Formation energy, minimum direct gap, effective electron mass and volume per atom of crystals of space group P3m1, calculated values

The table below lists the formation energy, minimum direct gap, effective electron mass and volume per atom of 13 crystals of space group P3m1. I calculated all values with PBE in VASP 6.6.1.

| crystal | formation energy (eV/atom) | minimum direct gap (eV) | electron mass (mₑ) | volume per atom (Å³) |
|---|---|---|---|---|
| Cd5PbTe5Se | -0.426 | 0.495 | 0.259 | 36.9 |
| Si3SnO8 | -2.343 | 3.061 | 0.755 | 19.8 |
| ScCuS2 | -1.287 | 1.511 | 0.777 | 18.4 |
| LaInS3 | -1.218 | 1.445 | 0.287 | 28.0 |
| La3LuO6 | -3.449 | 3.947 | 1.711 | 15.6 |
| Na2CuBr2Cl | -1.164 | 1.375 | 0.309 | 23.4 |
| ZnCd2TeSe2 | -0.576 | 0.484 | 0.058 | 29.7 |
| Pb3TeSeS | -0.495 | 0.604 | 0.140 | 30.7 |
| CaZnCdS3 | -1.042 | 1.535 | 0.184 | 25.7 |
| ScAlO3 | -3.124 | 3.246 | 0.459 | 11.8 |
| Cd2HgS3 | -0.462 | 0.354 | 0.052 | 26.4 |
| YScGaN3 | -1.132 | 1.830 | 0.373 | 12.0 |
| Pb4Te3Se | -0.350 | 1.017 | 0.277 | 42.3 |

Crystals with a higher formation energy mostly have a larger volume per atom as well. The tendency does not hold for YScGaN3 and Si3SnO8: although the formation energy of YScGaN3 (-1.132 eV/atom) is higher than that of Si3SnO8 (-2.343 eV/atom), the volume per atom of YScGaN3 (12.0 Å³) is smaller than that of Si3SnO8 (19.8 Å³).

Comparing CaZnCdS3 with LaInS3 gives another exception: although CaZnCdS3 has the higher formation energy, -1.042 eV/atom against -1.218 eV/atom, its volume per atom (25.7 Å³) is smaller than that of LaInS3 (28.0 Å³). I average the volume per atom separately: 36.6 Å³ for the 3 crystals that contain lead, and 21.1 Å³ for the rest.